Table of outward shift of the neighbours, density of states near the Fermi level and defect formation energy for point defects in crystals that contain molybdenum

For 11 point defects in crystals that contain molybdenum, the outward shift of the neighbours, density of states near the Fermi level and defect formation energy were calculated with r2SCAN, using VASP 6.6.1. The results are given in the table below.

| crystal | crystal structure | defect | mean outward shift of neighbours (Å) | DOS within 0.4 eV of the Fermi level (states/eV per atom) | defect formation energy (eV) |
|---|---|---|---|---|---|
| TiMoN | P3m1 | Ti vacancy, cell of 26 atoms | 0.0 | 0.497 | 3.6 |
| ReMoTe2S2 | Imm2 | S-on-Re antisite, cell of 24 atoms | -0.1 | 0.363 | 3.0 |
| W3Mo2Si10 | C2/m | Si vacancy (next to 1 Mo, 5 Si and 4 W), cell of 29 atoms | 0.0 | 0.323 | 2.9 |
| Ti2NbMoN4 | P-3m1 | Mo vacancy, cell of 31 atoms | 0.1 | 0.605 | 2.5 |
| MoSi2C3 | P3m1 | C-on-Mo antisite (site 1 of 2), cell of 48 atoms | -0.4 | 0.241 | 2.4 |
| Al5Mo | P6_322 | Al vacancy (site 3 of 3), cell of 35 atoms | 0.0 | 0.268 | 2.2 |
| Ag3Ir3W4Mo2 | Pm | Ag-on-Ir antisite (next to 2 Ag, 2 Ir, 4 Mo and 4 W), cell of 24 atoms | 0.0 | 0.615 | 2.0 |
| TaMo2Si2C5 | P3m1 | C vacancy (site 4 of 5), cell of 39 atoms | -0.2 | 0.475 | 1.8 |
| Nb3MoN4 | P-6m2 | N vacancy (next to 3 Mo and 3 Nb), cell of 31 atoms | 0.0 | 0.332 | 1.3 |
| Al4Ir2Ru2Mo | P3m1 | Ru-on-Ir antisite (next to 7 Al and 1 Ru), cell of 36 atoms | 0.0 | 0.700 | 1.3 |
| NbAl10Mo | P312 | Nb-on-Al antisite (site 1 of 5), cell of 36 atoms | 0.0 | 0.293 | 0.2 |

Within this table, the outward shift of the neighbours and the defect formation energy appear to be unrelated. The defect formation energy is highest for the Ti vacancy in TiMoN, at 3.6 eV, and lowest for the Nb-on-Al antisite in NbAl10Mo, at 0.2 eV. Separating the 3 crystals that contain aluminium from the rest gives a mean defect formation energy of 1.2 eV for the former and 2.4 eV for the latter.

The energies listed are those of neutral defects, with the pure elements as the reservoir for exchanged atoms.